**Computed minimum direct gap and effective electron mass for a set of crystals of two elements**

For 10 crystals of two elements, the minimum direct gap and effective electron mass listed here were obtained from calculations with PBEsol, carried out in Elk. Before these calculations, the structures were relaxed with a different method, r2SCAN.

| crystal | minimum direct gap (eV) | electron mass (mₑ) |
|---|---|---|
| CsF (rock salt) | 5.7 | 0.408 |
| LiBr (rock salt) | 4.9 | 0.340 |
| SiC (zinc blende) | 4.5 | 0.287 |
| CsI (CsCl type) | 3.7 | 0.281 |
| GeC (zinc blende) | 3.4 | 0.320 |
| GeC (P6_3mc) | 3.1 | 0.354 |
| CaS (rock salt) | 3.1 | 0.413 |
| SrS (rock salt) | 2.8 | 0.411 |
| BaS (rock salt) | 2.2 | 0.439 |
| SnC (zinc blende) | 0.7 | 0.072 |

No clear relation between the effective electron mass and the minimum direct gap can be discerned in this table. Taking separately the 3 crystals that contain sulfur, one obtains a mean effective electron mass of 0.421 mₑ. The remaining crystals give 0.295 mₑ.

The minimum direct gap of CsF is 5.7 eV, that of SrS is 2.8 eV, even though the two crystals hardly differ in effective electron mass (0.408 mₑ and 0.411 mₑ). As one element moves down its group, the effective electron mass varies without a consistent direction: CaS 0.413 mₑ, SrS 0.411 mₑ, BaS 0.439 mₑ.